## Volume per atom, density and minimum direct gap in crystals that contain calcium

For 7 crystals that contain calcium, the volume per atom, density and minimum direct gap given below were calculated with SCAN+rVV10 using VASP. Unlike the other quantities, the mean atomic mass is taken from the formula rather than calculated.

| crystal | structure | volume per atom (Å³) | mean atomic mass (u) | density (g/cm³) | minimum direct gap (eV) |
|---|---|---|---|---|---|
| CaF2 | fluorite | 13.3 | 26 | 3.24 | 8.161 |
| CaO | rock salt | 13.8 | 28 | 3.38 | 4.510 |
| Ba4CaO5 | I4/m | 19.5 | 67 | 5.70 | 2.475 |
| CaSn2PbO6 | P4/mmm | 13.2 | 58 | 7.31 | 2.445 |
| SrCaSn2O6 | P4/mmm | 13.1 | 46 | 5.83 | 2.431 |
| BaCaSn2O6 | P4/mmm | 13.4 | 51 | 6.31 | 2.114 |
| CaHfN2 | I4_1/amd | 12.7 | 62 | 8.06 | 0.428 |

In most cases the density is lower where the minimum direct gap is larger. Although the minimum direct gap of CaSn2PbO6 is larger than that of SrCaSn2O6 (2.445 eV against 2.431 eV), its density is higher (7.31 g/cm³ against 5.83 g/cm³). CaF2 has the largest minimum direct gap in the table, at 8.161 eV, and CaHfN2 the smallest, at 0.428 eV.